The mean nearest-neighbour distance and surface energy of some films with (110) faces

The table lists the mean nearest-neighbour distance and surface energy of 7 films with (110) faces. All values were calculated with PET-OMat-S in UPET.

```
crystal        crystal structure    film  mean nearest-neighbour distance (Å)  surface energy (J/m²)
CoAg(110)                 P4/nmm   5.8 Å                                2.508                   1.30
CuSn4(110)                  Ccce  11.3 Å                                2.701                   0.41
NbP(110)                  I4_1md   5.9 Å                                2.477                   2.12
AlSb(110)            zinc blende  10.9 Å                                2.683                   0.55
MnZn2Au(110)              P4/mmm   5.9 Å                                2.689                   1.08
ZrCoBi(110)         half-Heusler   8.8 Å                                2.546                   1.36
MgZrInRu(110)               P4mm   6.9 Å                                2.778                   1.28
```

There is a trend in the table. Crystals with a larger mean nearest-neighbour distance tend to have a lower surface energy. MgZrInRu(110) does not fit the trend when compared with AlSb(110). It has the larger mean nearest-neighbour distance of the two (2.778 Å and 2.683 Å). However, its surface energy is higher (1.28 J/m² and 0.55 J/m²).